**Band gaps for crystals that contain lead**

I computed band gaps for 13 crystals that contain lead with HSE06, using VASP 6.6.1. The results are in the table. I relaxed all crystal structures with rVV10 before these calculations. The mean atomic mass is not computed. I derived it from the formula.

| crystal | structure | band gap (eV) | mean atomic mass (u) |
|---|---|---|---|
| SnPbO2 | Cmc2_1 | 2.24 | 89.5 |
| HfPtPbO4 | I4mm | 1.90 | 92.1 |
| HfPdPbO4 | I4mm | 1.60 | 79.4 |
| ZnPbS2 | P3m1 | 1.39 | 84.2 |
| SnPbO2 | I-4m2 | 1.18 | 89.5 |
| ZnPbSe2 | P3m1 | 1.13 | 107.6 |
| Pb4TeSeS2 | Pm | 0.98 | 137.4 |
| PbSe | I4/mmm | 0.96 | 143.1 |
| GePbSe2 | Pmn2_1 | 0.93 | 109.4 |
| ZnPbTe2 | P3m1 | 0.91 | 131.9 |
| Pb2SeS | P4/nmm | 0.90 | 131.4 |
| PbBi2Te2S2 | R-3m | 0.74 | 134.9 |
| PbSb2Te2S2 | R-3m | 0.46 | 110.0 |

Crystals with a larger band gap mostly have a lower mean atomic mass. Compare PbSe and PbSb2Te2S2. The band gap of PbSe is larger (0.96 eV against 0.46 eV), but its mean atomic mass, 143.1 u, is higher than that of PbSb2Te2S2, 110.0 u. Of all entries, SnPbO2 (Cmc2_1) has the largest band gap (2.24 eV) and PbSb2Te2S2 the smallest (0.46 eV). Crystals that contain oxygen (4 of them) show a mean band gap of 1.73 eV. The others show 0.93 eV. Along the group series ZnPbS2 1.39 eV, ZnPbSe2 1.13 eV, ZnPbTe2 0.91 eV, the band gap falls without a break.